The table lists 6 crystals of three elements with their elastic constant C12, elastic constant C44 and Young's modulus. All values were calculated with HSE06+D3 in VASP.

| crystal | C12 (GPa) | C44 (GPa) | Young's modulus (GPa) |
|---|---|---|---|
| ScSiS3 (P-31m) | 27.7 | 3.18 | 40.2 |
| ScSiSe3 (P-31m) | 22.9 | 4.09 | 37.4 |
| Al2TeSe (P3m1) | 20.5 | 4.60 | 33.1 |
| ScSiTe3 (P-31m) | 16.1 | 5.73 | 33.4 |
| CSO (R3m) | 3.5 | 1.49 | 6.6 |
| SeCO (R3m) | 2.6 | 1.51 | 6.5 |

Here elastic constant C12 and Young's modulus mostly rise together. A higher elastic constant C12 usually comes with a higher Young's modulus. Al2TeSe and ScSiTe3 break the pattern. With 20.5 GPa against 16.1 GPa, Al2TeSe has the higher elastic constant C12. Its Young's modulus of 33.1 GPa is lower than the 33.4 GPa of ScSiTe3.

Look at this series, where one element moves down a group: ScSiS3 40.2 GPa, ScSiSe3 37.4 GPa, ScSiTe3 33.4 GPa. The Young's modulus falls at every step. The mean Young's modulus is 37.0 GPa for the 3 crystals that contain silicon, and 15.4 GPa for the rest.